The table lists the density, band gap and volume per atom of 6 crystals of space group P3m1, as calculated with PBEsol in GPAW 26.7.0.

| crystal | density (g/cm³) | band gap (eV) | volume per atom (Å³) |
|---|---|---|---|
| Zn2CdTe3 | 5.82 | 0.846 | 29.776 |
| ZnSnSe2 | 4.99 | 0.300 | 28.456 |
| Mg2AsI | 3.94 | 1.567 | 26.360 |
| CrCuTeSe | 7.17 | 0.000 | 18.652 |
| VMnSbAs | 7.38 | 0.000 | 17.026 |
| Si5Sn3C4 | 4.71 | 0.000 | 15.993 |

In most cases, the crystals with a larger band gap are also those with a larger volume per atom. An exception is found in Mg2AsI and Zn2CdTe3: although the band gap of Mg2AsI is larger (1.567 eV against 0.846 eV), its volume per atom is smaller than that of Zn2CdTe3 (26.360 Å³ against 29.776 Å³). Band gaps calculated with PBEsol are usually smaller than measured ones.